Calculated band gap, formation energy and volume per atom of crystals of 5 elements

For 12 crystals of 5 elements, band gap, formation energy and volume per atom were calculated with PBEsol in VASP and are tabulated below.

```
crystal,structure,band gap (eV),formation energy (eV/atom),volume per atom (Å³)
NiPd2PtSi3Ge,Pm,0.0,-0.5971,14.3
AlGa2InSbP3,Pm,0.0,-0.2485,23.4
ZrHf2BCN,Pc,0.0,-1.2064,12.5
Ga2Au4Sn4BiSb,P-42m,0.0,-0.0966,23.9
TaNbVCN2,Pm,0.0,-0.8752,10.7
CoPdPt2Si2Ge2,Pm,0.0,-0.5785,14.5
Zn3HgTe2SeS,Cm,0.4,-0.4207,25.8
Rb2Ti2Cu2P3N,Fmm2,0.5,-0.6361,22.3
RbCdHCO3,P-6m2,0.9,-1.2002,14.2
Mg4HfSi2SnN8,P1,2.6,-1.1162,12.2
Mg2ZnCdW4O16,C2,3.1,-2.2266,11.4
BaCaWMoO8,I-4,3.7,-2.6377,14.6
```

A higher formation energy mostly goes with a smaller band gap. One case against the tendency is Rb2Ti2Cu2P3N versus ZrHf2BCN: formation energy -0.6361 eV/atom against -1.2064 eV/atom, but band gap 0.5 eV against 0.0 eV, so the band gap of Rb2Ti2Cu2P3N is larger. Crystals that contain oxygen (3 in all) average -2.0215 eV/atom in formation energy, against -0.6417 eV/atom for the remaining ones. Of all entries, Ga2Au4Sn4BiSb has the highest formation energy, at -0.0966 eV/atom, and BaCaWMoO8 the lowest, at -2.6377 eV/atom.